## Table of lattice parameter b, density and volume per atom for crystals of space group Pm that contain tellurium

These are calculated values, not measured ones: lattice parameter b, density and volume per atom for 12 crystals of space group Pm that contain tellurium, computed with PBE+D3(BJ) using GPAW 26.7.0.

\begin{tabular}{lrrr}
\hline
crystal & b (Å) & density (g/cm³) & volume per atom (Å³) \\
\hline
GaInTeSe & 4.04 & 5.51 & 29.45 \\
GaInTe2 & 4.18 & 5.67 & 32.17 \\
Sb4TeSe3S2 & 4.01 & 5.80 & 26.23 \\
VAlTe2Se2 & 3.49 & 5.96 & 22.80 \\
InSb3Te3Se3 & 4.15 & 6.44 & 28.35 \\
HfSnTe2Se2 & 3.80 & 6.92 & 28.40 \\
InBi2SbTe6 & 4.33 & 7.37 & 32.00 \\
MoTeSe & 3.36 & 7.55 & 22.19 \\
Bi4Te5Se & 4.34 & 7.92 & 32.58 \\
TaMo3Te3Se5 & 3.39 & 7.96 & 21.66 \\
W4As3Te2Cl3 & 3.25 & 8.55 & 21.38 \\
W3MoTe6S2 & 3.36 & 8.94 & 22.87 \\
\hline
\end{tabular}

- The extremes of the lattice parameter b are Bi4Te5Se at 4.34 Å and W4As3Te2Cl3 at 3.25 Å.
- There is a tendency for the lattice parameter b to be larger where the volume per atom is larger.
- W3MoTe6S2 has a larger volume per atom than TaMo3Te3Se5 (22.87 Å³ vs. 21.66 Å³), yet the lattice parameter b of W3MoTe6S2 is smaller: 3.36 Å vs. 3.39 Å.
- Of these crystals, 3 contain molybdenum. Their mean lattice parameter b is 3.37 Å, while the others have a mean of 3.95 Å.